Crystals that contain nitrogen and their computed maximum zone-centre phonon frequency without LO shift, mean nearest-neighbour distance and density

I calculated the maximum zone-centre phonon frequency without LO shift, mean nearest-neighbour distance and density of 7 crystals that contain nitrogen with PBE+D2, using Quantum ESPRESSO 7.5, and put the results in the table below. The average atomic mass is fixed by the formula, so it doesn't depend on the calculations.

| crystal | structure | mean atomic mass (u) | max. phonon at Γ, no LO shift (cm⁻¹) | mean nearest-neighbour distance (Å) | density (g/cm³) |
|---|---|---|---|---|---|
| TiN | rock salt | 30.94 | 508.4 | 2.120 | 5.4 |
| ZnSiN2 | P3m1 | 30.37 | 1002.2 | 1.785 | 4.8 |
| AlN | rock salt | 20.49 | 460.7 | 2.024 | 4.1 |
| AlN | wurtzite | 20.49 | 721.7 | 1.898 | 3.2 |
| ZrN | rock salt | 52.62 | 474.8 | 2.295 | 7.2 |
| ZnSiN2 | R3m | 30.37 | 1002.1 | 1.783 | 4.8 |
| Mg4N | Pm-3m | 22.25 | 453.0 | 2.339 | 2.3 |

I see a tendency for a larger mean nearest-neighbour distance to come with a lower maximum zone-centre phonon frequency without LO shift, with a few entries that don't follow it. One case that doesn't fit is TiN compared with AlN (rock salt). The mean nearest-neighbour distance of TiN is 2.120 Å and that of AlN (rock salt) is 2.024 Å, but the maximum zone-centre phonon frequency without LO shift of TiN (508.4 cm⁻¹) is higher than the 460.7 cm⁻¹ of AlN (rock salt). The maximum zone-centre phonon frequency without LO shift ranges from 453.0 cm⁻¹ for Mg4N up to 1002.2 cm⁻¹ for ZnSiN2 (P3m1).